# Point defects in crystals that contain germanium: calculated change in volume per atom, substitution energy and maximum gap near the Fermi level

The table below lists the change in volume per atom, substitution energy and maximum gap near the Fermi level of 6 point defects in crystals that contain germanium, which I calculated with LDA in GPAW.

```
crystal   crystal structure                                                              defect  change in volume (%)  substitution energy (eV)  max. gap near the Fermi level (eV)
Si9Ge                   R3m                                          Al-doped, cell of 40 atoms                  0.63                       0.9                               0.303
SiGe                   P3m1                                           B-doped, cell of 36 atoms                 -2.53                       0.7                               0.390
Si7Ge                   R3m  Ga-doped, +1% biaxial strain in the (0001) plane, cell of 32 atoms                  0.48                       0.6                               0.233
Si3Ge                  P3m1                                          Al-doped, cell of 36 atoms                  0.61                       0.6                               0.246
Si4Ge5Sn                I-4                                          Ga-doped, cell of 30 atoms                  0.47                       0.2                               0.366
Si2Ge                  P3m1                                           P-doped, cell of 36 atoms                 -0.89                       0.2                               0.363
```

Al-doped Si9Ge has the largest change in volume per atom in the table, at 0.63 %, and B-doped SiGe the smallest change in volume per atom, at -2.53 %. Sorting the table by change in volume per atom puts most crystals in roughly the reverse order by maximum gap near the Fermi level, so a larger change in volume per atom usually means a smaller maximum gap near the Fermi level. An example against the trend: Al-doped Si9Ge has a larger change in volume per atom than Ga-doped Si7Ge, 0.63 % compared with 0.48 %, and still a larger maximum gap near the Fermi level, 0.303 eV compared with 0.233 eV.

All defects here are neutral. Their energies refer to atoms exchanged with the pure elements.